## Calculated density of states near the Fermi level and maximum atomic spin moment of films with (110) faces

Here we look at 8 films with (110) faces. Their density of states near the Fermi level and maximum atomic spin moment, as listed below, are results of calculations with PBEsol, performed in FLEUR. It should be mentioned that the crystal structures were taken from an earlier relaxation with PBE.

```
crystal	crystal structure	film	DOS within 0.2 eV of the Fermi level (states/eV per atom)	max. spin moment of an atom (μB)
TiNb(110)	–	9 Å, Ti at the surface	1.81	0.543
Ni2AuPt(110)	–	8 Å, Au at the surface	1.48	0.709
Nb3V2(110)	–	12 Å, V at the surface	1.44	1.068
Co(110)	fcc	6.2 Å	1.24	1.879
CoPt(110)	P4/mmm	11.4 Å	1.32	2.069
Fe(110)	bcc	22.0 Å	1.04	2.589
Fe3Ni2(110)	I4/mmm	7.1 Å	1.06	2.970
MnNi(110)	CsCl type	10.3 Å	0.62	3.644
```

Of the crystals in the table, MnNi(110) has the largest maximum atomic spin moment, 3.644 μB, and TiNb(110) has the smallest, 0.543 μB. The table suggests an inverse connection between maximum atomic spin moment and density of states near the Fermi level. Crystals with a larger maximum atomic spin moment usually show a lower density of states near the Fermi level. The trend does not hold for CoPt(110) and Co(110). Although the maximum atomic spin moment of CoPt(110) is larger (2.069 μB compared with 1.879 μB), its density of states near the Fermi level of 1.32 states/eV per atom is higher than the 1.24 states/eV per atom of Co(110).